### Computed mean nearest-neighbour distance and formation energy for a set of crystals of space group Imma

The following table gathers calculated values of the mean nearest-neighbour distance and formation energy for 10 crystals of space group Imma. All of them come from MACE-MPA-0 calculations carried out in MACE 0.3.16.

| crystal | mean nearest-neighbour distance (Å) | formation energy (eV/atom) |
|---|---|---|
| MgSi2O4 | 1.79 | -2.37 |
| LuScZr2O7 | 2.13 | -3.46 |
| LaLuZr2O7 | 2.16 | -3.60 |
| AlCuMo | 2.52 | -0.14 |
| Mg3SiS | 2.56 | -0.42 |
| HfFeNi | 2.58 | -0.38 |
| YFeCu | 2.70 | -0.05 |
| ZrSnSe4 | 2.73 | -0.80 |
| LaMnCu | 2.86 | 0.05 |
| CaMg | 3.48 | 0.02 |

In this set, no crystal exceeds CaMg in mean nearest-neighbour distance (3.48 Å), and none falls below MgSi2O4 (1.79 Å). Crystals with a larger mean nearest-neighbour distance mostly show a higher formation energy too, even if a few do not follow this pattern. A counterexample is provided by ZrSnSe4 and AlCuMo. With a mean nearest-neighbour distance of 2.73 Å, ZrSnSe4 lies above AlCuMo at 2.52 Å, but its formation energy, at -0.80 eV/atom, is lower than the -0.14 eV/atom found for AlCuMo.